This report covers 8 crystals that contain tantalum. Their volume per atom and density were obtained from PET-OMat-S calculations carried out with UPET. Unlike the other columns, the mean atomic mass needs no calculation. It follows from the formula.

```
crystal    structure  mean atomic mass (u)  volume per atom (Å³)  density (g/cm³)
TaNbV2O8        Immm                    42                 11.58             6.02
TiTaIrMo       F-43m                   129                 15.89            13.50
HfTa            Cmmm                   180                 19.97            14.94
GdTaO4          P2/c                    67                 12.97             8.58
Ta2N       CdI2 type                   125                 13.52            15.39
Ta2VRu2N5      P-6m2                    69                 10.31            11.03
ScTaFe2      Heusler                    84                 14.43             9.71
TaCu            R-3m                   122                 15.60            13.02
```

A higher mean atomic mass is usually found in the crystals with a larger volume per atom, although not in every case. An example that breaks the trend is TaNbV2O8, which has a larger volume per atom than Ta2VRu2N5 (11.58 Å³ and 10.31 Å³) but a mean atomic mass that is lower (42 u and 69 u).